### Effective electron mass and band gap across crystals of space group Pmm2

Here are effective electron mass and band gap for 13 crystals of space group Pmm2. None of these are measured. They were calculated with PBE in VASP.

| crystal | electron mass (mₑ) | band gap (eV) |
|---|---|---|
| Cs2Pb2I3F3 | 3.354 | 2.58 |
| BaSrZrTiO6 | 0.668 | 2.41 |
| Ta2O5 | 0.573 | 2.00 |
| Hf3GeO8 | 0.460 | 1.96 |
| LaNbPb2O6 | 0.414 | 1.98 |
| Zr2HfSiO8 | 0.408 | 1.63 |
| YAl3Ga2N6 | 0.389 | 0.39 |
| KSn2BiO6 | 0.306 | 0.96 |
| Sr2ZrPbO6 | 0.293 | 0.77 |
| KScSn2O6 | 0.293 | 1.45 |
| CsInSO | 0.291 | 0.30 |
| HfSn3O8 | 0.220 | 1.42 |
| CdHgPCl | 0.180 | 0.90 |

There is a tendency here. A larger effective electron mass mostly means a larger band gap. The tendency does not hold for YAl3Ga2N6 and HfSn3O8. The effective electron mass is 0.389 mₑ for YAl3Ga2N6 and 0.220 mₑ for HfSn3O8. The band gap is 0.39 eV for YAl3Ga2N6 and 1.42 eV for HfSn3O8, so smaller for YAl3Ga2N6. For the 3 crystals that contain lead, the mean effective electron mass comes to 1.354 mₑ. For all other crystals, it comes to 0.379 mₑ. The effective electron mass of KScSn2O6 is 0.293 mₑ. For CsInSO, it is 0.291 mₑ, nearly the same. But the band gap values are 1.45 eV and 0.30 eV.

Band gaps calculated with PBE are usually smaller than measured ones.